The table below lists the bulk modulus, volume per atom and formation energy of 9 crystals that contain indium, calculated with HSE06 in the unnamed plane-wave code.

```
crystal             bulk modulus (GPa)  volume per atom (Å³)  formation energy (eV/atom)
InSe (rock salt)                    57                25.108                       −0.47
Al5InAs6 (C222)                     73                23.750                       −0.58
In2Ru (P4/mmm)                     119                20.899                       −0.20
InNiSn (I4/mmm)                     90                19.270                       −0.18
In2Co (P4/mmm)                     103                19.001                        0.20
InMo3 (P4/mmm)                     176                16.871                        0.27
InSb2BrO4 (P4/mmm)                  83                15.708                       −1.28
InNi2Au (P4/mmm)                   157                14.378                       −0.12
InCu7 (Fm-3m)                      116                13.213                        0.00
```

Crystals with a higher formation energy tend to have a higher bulk modulus as well, although the trend is not perfect. The trend does not hold everywhere. Compare InSe and InSb2BrO4, with a formation energy of −0.47 eV/atom and −1.28 eV/atom respectively. Although InSe has the higher formation energy, its bulk modulus of 57 GPa is lower than the 83 GPa found for InSb2BrO4. Of the crystals in the table, InMo3 has the highest formation energy (0.27 eV/atom) and InSb2BrO4 the lowest formation energy (−1.28 eV/atom).